Data on crystals that contain aluminium: minimum direct gap, formation energy and mean nearest-neighbour distance

The following data cover 18 crystals that contain aluminium. Their minimum direct gap, formation energy and mean nearest-neighbour distance were calculated with r2SCAN, using VASP.

| crystal | structure | minimum direct gap (eV) | formation energy (eV/atom) | mean nearest-neighbour distance (Å) |
|---|---|---|---|---|
| Al5GaSb3As3 | P3m1 | 0.3 | −0.3738 | 2.5249 |
| AlIn2BP4 | Cm | 0.5 | −0.2193 | 2.2296 |
| AlGa2InAs4 | Cm | 0.6 | −0.4690 | 2.4708 |
| LiAlTe2 | R3m | 0.8 | −0.7498 | 2.5893 |
| Al4Bi2SbAs | P-42m | 0.8 | −0.1835 | 2.5949 |
| Al2SbP | R3m | 0.8 | −0.4066 | 2.4518 |
| AlInAg2Te4 | I-4 | 1.1 | −0.4076 | 2.6992 |
| AlGaIn2S5O | Cm | 1.2 | −0.9967 | 2.2718 |
| AlInSe3 | Cm | 1.4 | −0.7767 | 2.5159 |
| ScAl2In2N5 | I-4m2 | 1.6 | −0.9997 | 2.0101 |
| AlAgSe2 | I-42d | 1.8 | −0.7428 | 2.4620 |
| Al3GaAs3P | R3m | 1.9 | −0.6093 | 2.4218 |
| Sc2AlIn2N5 | C2/m | 2.0 | −1.0614 | 2.1812 |
| Al4AsP3 | Cm | 2.1 | −0.7148 | 2.3771 |
| Al3Ga2P5 | R3m | 2.4 | −0.6564 | 2.3646 |
| ScAlGaN3 | P3m1 | 2.4 | −1.2383 | 2.1089 |
| Al5InP6 | P31m | 2.6 | −0.6778 | 2.3797 |
| Li2LaAlO4 | C2/m | 3.7 | −2.7149 | 1.8998 |

The formation energies and minimum direct gaps broadly run in opposite directions: crystals with a higher formation energy mostly show a smaller minimum direct gap. Compare Al3Ga2P5 with AlGaIn2S5O: the formation energy is −0.6564 eV/atom for Al3Ga2P5 and −0.9967 eV/atom for AlGaIn2S5O, so higher for Al3Ga2P5, whereas the minimum direct gap of Al3Ga2P5, 2.4 eV, is larger than that of AlGaIn2S5O, 1.2 eV. The 3 crystals that contain antimony have a mean formation energy of −0.3213 eV/atom, against −0.8690 eV/atom for the rest. The formation energy ranges from −2.7149 eV/atom for Li2LaAlO4 to −0.1835 eV/atom for Al4Bi2SbAs.